For 11 crystals that contain tellurium, the density, maximum zone-centre phonon frequency without LO shift and band gap were calculated in the unnamed code at the PBE level and are listed below. Unlike the other columns, the mean atomic mass is taken from the formula rather than calculated.

| crystal | structure | density (g/cm³) | max. phonon at Γ, no LO shift (cm⁻¹) | band gap (eV) | mean atomic mass (u) |
|---|---|---|---|---|---|
| Mg5Te2S3 | R3m | 2.88 | 380.52 | 1.4 | 47.29 |
| InBiTeS2 | Imm2 | 4.36 | 299.40 | 1.2 | 103.10 |
| MgCdTe2 | P3m1 | 4.60 | 234.82 | 1.2 | 97.98 |
| ZrSnTe | P4/nmm | 7.56 | 205.36 | 0.0 | 112.51 |
| Zn2TeSe | P-4m2 | 5.29 | 181.88 | 0.9 | 84.33 |
| Zn2CdTe3 | I-4m2 | 5.47 | 175.44 | 0.8 | 104.33 |
| ZnSn2Te2Se | P3m1 | 5.73 | 173.15 | 0.2 | 106.16 |
| Ge4Te2SeS | P2/m | 5.63 | 171.64 | 0.2 | 82.09 |
| ZnTe | zinc blende | 5.43 | 168.16 | 1.1 | 96.49 |
| GeBiSbTe4 | I-4m2 | 6.53 | 100.44 | 0.0 | 130.54 |
| BaTe | rock salt | 4.99 | 88.33 | 1.7 | 132.47 |

By and large, band gap decreases as density increases across these crystals. One exception: BaTe has the higher density (4.99 g/cm³ against 4.36 g/cm³ for InBiTeS2), yet its band gap (1.7 eV) is larger than that of InBiTeS2 (1.2 eV). The highest density in the table belongs to ZrSnTe (7.56 g/cm³), the lowest to Mg5Te2S3 (2.88 g/cm³).